The table lists the effective hole mass and band gap of 6 crystals of two elements, calculated with LDA+SOC in GPAW. Before these calculations, the structures had been relaxed with a different method, PBEsol. The mean atomic masses are determined by the formulas, not by the calculations.

```
crystal  structure  hole mass (mₑ)  mean atomic mass (u)  band gap (eV)
NaN3          R-3m            2.44                 16.25           3.89
Na2Se        Pn-3m            0.91                 41.65           1.20
GaN       wurtzite            0.42                 41.87           2.08
Ag2Se        Pn-3m            0.74                 98.24           1.30
In2Te5        I4/m            0.30                123.95           0.65
Au2Se        Pn-3m            0.56                157.64           1.38
```

Of the crystals listed, NaN3 has the largest effective hole mass, 2.44 mₑ, and In2Te5 has the smallest, 0.30 mₑ. Crystals with a larger effective hole mass tend to have a lower mean atomic mass. The tendency does not hold for Ag2Se and GaN. The effective hole mass of Ag2Se, 0.74 mₑ, is larger than that of GaN, 0.42 mₑ, but its mean atomic mass, 98.24 u, is higher than the 41.87 u of GaN.